Bulk modulus, mean nearest-neighbour distance and minimum optical phonon frequency for a set of crystals that contain nickel

This table lists 9 crystals that contain nickel with their bulk modulus, mean nearest-neighbour distance and minimum optical phonon frequency. All values were calculated with PET-OMat-S in UPET 0.3.1.

<table>
<tr><th>crystal</th><th>structure</th><th>bulk modulus (GPa)</th><th>mean nearest-neighbour distance (Å)</th><th>min. optical phonon at Γ (cm⁻¹)</th></tr>
<tr><td>Cd4Ni3</td><td>C2/m</td><td>75</td><td>2.5391</td><td>53</td></tr>
<tr><td>Mg2Ni</td><td>I4/mcm</td><td>61</td><td>2.6479</td><td>57</td></tr>
<tr><td>Al6NiCu2Ru3</td><td>Cmmm</td><td>159</td><td>2.5589</td><td>67</td></tr>
<tr><td>In4NiAu</td><td>P4/mmm</td><td>60</td><td>2.7439</td><td>69</td></tr>
<tr><td>MnFe2Ni8Pt</td><td>Pmm2</td><td>169</td><td>2.5032</td><td>94</td></tr>
<tr><td>CoNiRu6Si4</td><td>Pm</td><td>233</td><td>2.4208</td><td>119</td></tr>
<tr><td>CoNiSiGe</td><td>Pmc2_1</td><td>161</td><td>2.3094</td><td>128</td></tr>
<tr><td>NbNiGe</td><td>P6_3mc</td><td>167</td><td>2.4905</td><td>137</td></tr>
<tr><td>Ni2Pd</td><td>Immm</td><td>186</td><td>2.5416</td><td>145</td></tr>
</table>

Across the table, a higher bulk modulus is mostly found in crystals whose minimum optical phonon frequency is higher. Against this tendency, In4NiAu has a higher minimum optical phonon frequency than Cd4Ni3 (69 cm⁻¹ against 53 cm⁻¹) but a lower bulk modulus (60 GPa against 75 GPa). Likewise, CoNiSiGe has a higher minimum optical phonon frequency than MnFe2Ni8Pt (128 cm⁻¹ and 94 cm⁻¹, respectively), while its bulk modulus is lower than that of MnFe2Ni8Pt (161 GPa against 169 GPa). At the top end of the bulk modulus range stands CoNiRu6Si4 with 233 GPa. The bottom end is In4NiAu with 60 GPa.